We calculate the density of states near the Fermi level and work function of 11 films that contain nickel with BLYP in SIESTA 5.4.2, and the following table reports the results. All structures enter these calculations after a prior relaxation with PBEsol.

| crystal | crystal structure | film | DOS within 0.2 eV of the Fermi level (states/eV per atom) | work function (eV) |
|---|---|---|---|---|
| FeCoNi(100) | I4mm | 4.9 Å | 1.2 | 3.8 |
| Al2CoNi(100) | Pmma | 8.1 Å | 0.5 | 4.2 |
| Mn2CoNi(110) | P4/mmm | 8.1 Å | 1.1 | 4.1 |
| NiPdSiGe(100) | Pmn2_1 | 3.4 Å | 0.6 | 4.2 |
| Al4Ni3(001) | C2/m | 4.5 Å | 0.6 | 3.7 |
| FeCo2NiB2(110) | Fmm2 | 5.4 Å | 0.8 | 4.1 |
| Ni2AgSn(110) | Heusler | 6.5 Å | 0.7 | 4.1 |
| NiMoSi(110) | half-Heusler | 9.8 Å | 1.2 | 4.1 |
| CoNiSi4(101) | P4/mmm | 12.3 Å | 0.3 | 4.4 |
| FeNiPd(010) | Imm2 | 3.5 Å | 1.2 | 4.1 |
| NiB(100) | Cmcm | 5.8 Å | 0.4 | 4.6 |

On the whole, the density of states near the Fermi level falls as the work function rises, although the trend admits exceptions. One exception concerns NiMoSi(110) and Al4Ni3(001): NiMoSi(110) has the larger work function, 4.1 eV compared with 3.7 eV, but its density of states near the Fermi level, 1.2 states/eV per atom, is higher than the 0.6 states/eV per atom of Al4Ni3(001). The mean density of states near the Fermi level is 1.1 states/eV per atom among the 3 crystals that contain iron and 0.7 states/eV per atom among the others.